Crystals of space group P3m1 that contain nitrogen: mean nearest-neighbour distance and formation energy

The table below lists the mean nearest-neighbour distance and formation energy of 13 crystals of space group P3m1 that contain nitrogen, calculated with PET-OMat-S in UPET 0.3.1.

```
crystal       mean nearest-neighbour distance (Å)  formation energy (eV/atom)
CdGeN2                                      1.945                       0.282
Ni2BrN                                      1.981                       0.198
Ni2NCl                                      1.923                       0.037
AlGa4B3As4N4                                1.862                      −0.201
Ga6PN5                                      2.000                      −0.372
TaMoN                                       2.151                      −0.491
HfCrCN                                      2.120                      −0.507
AlGa4InN6                                   1.964                      −0.532
TaCrMo4N6                                   2.153                      −0.566
Ta2NbCrN4                                   1.959                      −0.709
Al2GaInN4                                   1.947                      −0.772
Al4AsN3                                     1.975                      −0.942
ScAl3Ga2N6                                  1.933                      −1.140
```

No clear connection between mean nearest-neighbour distance and formation energy appears in these data. Of all entries, CdGeN2 has the highest formation energy (0.282 eV/atom) and ScAl3Ga2N6 the lowest (−1.140 eV/atom).